Computed ionisation energy, electron affinity and band gap for films that contain gallium

Each of the 12 films that contain gallium below appears with its ionisation energy, electron affinity and band gap. The values come from calculations with PBE in GPAW. We take the geometries from an earlier relaxation with PBEsol.

```json
[
  {"crystal": "AlGaO3(100)", "crystal structure": "–", "film": "12 Å, Al at the surface", "ionisation energy (eV)": 6.80, "electron affinity (eV)": 3.57, "band gap (eV)": 3.23},
  {"crystal": "GaAlP2(100)", "crystal structure": "Pmn2_1", "film": "3.8 Å", "ionisation energy (eV)": 5.75, "electron affinity (eV)": 3.62, "band gap (eV)": 2.13},
  {"crystal": "Al3GaP4(010)", "crystal structure": "Cm", "film": "7.7 Å", "ionisation energy (eV)": 5.80, "electron affinity (eV)": 3.92, "band gap (eV)": 1.88},
  {"crystal": "GaInAs2(100)", "crystal structure": "Pmn2_1", "film": "4.2 Å", "ionisation energy (eV)": 5.05, "electron affinity (eV)": 3.42, "band gap (eV)": 1.64},
  {"crystal": "Al4GaSb5(100)", "crystal structure": "Imm2", "film": "4.4 Å", "ionisation energy (eV)": 4.87, "electron affinity (eV)": 3.49, "band gap (eV)": 1.38},
  {"crystal": "Ga2SbP(11-20)", "crystal structure": "P3m1", "film": "8.1 Å", "ionisation energy (eV)": 4.82, "electron affinity (eV)": 3.71, "band gap (eV)": 1.11},
  {"crystal": "GaAlAs2(010)", "crystal structure": "Cm", "film": "8.0 Å", "ionisation energy (eV)": 5.06, "electron affinity (eV)": 3.97, "band gap (eV)": 1.09},
  {"crystal": "GaP(110)", "crystal structure": "zinc blende", "film": "13.5 Å", "ionisation energy (eV)": 5.27, "electron affinity (eV)": 4.28, "band gap (eV)": 0.99},
  {"crystal": "GaIn2As3(100)", "crystal structure": "I-4m2", "film": "8.4 Å", "ionisation energy (eV)": 4.84, "electron affinity (eV)": 3.98, "band gap (eV)": 0.87},
  {"crystal": "Al2GaSb3(11-20)", "crystal structure": "P3m1", "film": "8.7 Å", "ionisation energy (eV)": 4.58, "electron affinity (eV)": 3.88, "band gap (eV)": 0.70},
  {"crystal": "Ga2InAsP2(010)", "crystal structure": "Imm2", "film": "12.0 Å", "ionisation energy (eV)": 5.02, "electron affinity (eV)": 4.38, "band gap (eV)": 0.65},
  {"crystal": "Ga2AsN(11-20)", "crystal structure": "P3m1", "film": "5.4 Å", "ionisation energy (eV)": 4.98, "electron affinity (eV)": 4.40, "band gap (eV)": 0.58}
]
```

Ga2AsN(11-20) has the smallest band gap of the set and AlGaO3(100) the largest, with 0.58 eV and 3.23 eV. A larger band gap usually goes with a smaller electron affinity, although the trend is not strict. One exception involves AlGaO3(100) and GaInAs2(100). Although AlGaO3(100) has the larger band gap, with 3.23 eV against 1.64 eV, its electron affinity of 3.57 eV is larger than that of GaInAs2(100), 3.42 eV. A mean band gap of 1.73 eV characterizes the 6 crystals that contain aluminium, while the remaining crystals average 0.97 eV.